### Computed formation energy, band gap and mean nearest-neighbour distance for a set of crystals that contain sodium

We collect here the formation energy, band gap and mean nearest-neighbour distance of 10 crystals that contain sodium. Each value was computed with PBEsol using VASP 6.6.1.

| crystal | formation energy (eV/atom) | band gap (eV) | mean nearest-neighbour distance (Å) |
|---|---|---|---|
| NaLiO (P4/nmm) | -1.555 | 3.356 | 2.12 |
| NaLaTi2O6 (Fm-3m) | -3.125 | 1.772 | 2.09 |
| NaSr3IrO6 (R-3c) | -2.185 | 0.000 | 2.17 |
| Na2AlTlCl6 (P4/mmm) | -1.210 | 0.000 | 2.65 |
| Na4AsF (R-3m) | -1.000 | 0.000 | 2.52 |
| NaGa2CdPd (P4/nmm) | -0.236 | 0.000 | 2.67 |
| NaCdO2 (P4/mmm) | -0.926 | 0.000 | 2.24 |
| NaLiSc2Te4 (P4/mmm) | -1.034 | 0.000 | 2.89 |
| NaLuPd6O8 (Pm-3) | -1.217 | 0.000 | 2.08 |
| NaTl3 (Cu3Au type) | -0.083 | 0.000 | 3.37 |

Across the table, the formation energy is highest for NaTl3 and lowest for NaLaTi2O6. The two values are -0.083 eV/atom and -3.125 eV/atom. The data show a tendency for the formation energy and the mean nearest-neighbour distance to move together. A crystal with a higher formation energy mostly has a larger mean nearest-neighbour distance. One exception concerns NaCdO2 and Na2AlTlCl6. Of the two, NaCdO2 has the higher formation energy, at -0.926 eV/atom compared with -1.210 eV/atom. Its mean nearest-neighbour distance of 2.24 Å is nevertheless smaller than the 2.65 Å found for Na2AlTlCl6. A similar formation energy does not imply a similar mean nearest-neighbour distance. Na2AlTlCl6 and NaLuPd6O8 have formation energies of -1.210 eV/atom and -1.217 eV/atom but mean nearest-neighbour distances of 2.65 Å and 2.08 Å.

PBEsol tends to underestimate band gaps relative to measurement.